**Table of ionisation energy and electron affinity for single layers**

For 9 single layers I ran r2SCAN calculations in VASP. The table shows the resulting ionisation energy and electron affinity. The crystal structures come from a prior PBE relaxation.

```
crystal   ionisation energy (eV)  electron affinity (eV)
Ge2SeS                     4.824                   3.295
GeAs                       5.496                   3.741
HfTiSe4                    5.559                   5.410
Pt3Se4S2                   6.183                   4.482
TiSe2                      6.515                   5.600
MgSbS3                     6.626                   4.847
MnCl3                      6.779                   6.377
SnPbF8                    10.863                   7.931
SiSnF8                    11.198                   6.114
```

Of all the entries, SnPbF8 comes out with the largest electron affinity (7.931 eV), while the smallest electron affinity belongs to Ge2SeS (3.295 eV). In general, the ionisation energy and the electron affinity go up together here. Where the ionisation energy is higher, the electron affinity tends to be larger too. I'd point to Pt3Se4S2 and HfTiSe4 as one exception. The ionisation energy is 6.183 eV for Pt3Se4S2 and 5.559 eV for HfTiSe4, while the electron affinity is 4.482 eV for Pt3Se4S2 and 5.410 eV for HfTiSe4, so the electron affinity of Pt3Se4S2 is smaller despite its higher ionisation energy. I get a mean electron affinity of 4.208 eV for the 3 crystals that contain sulfur and 5.862 eV for all others.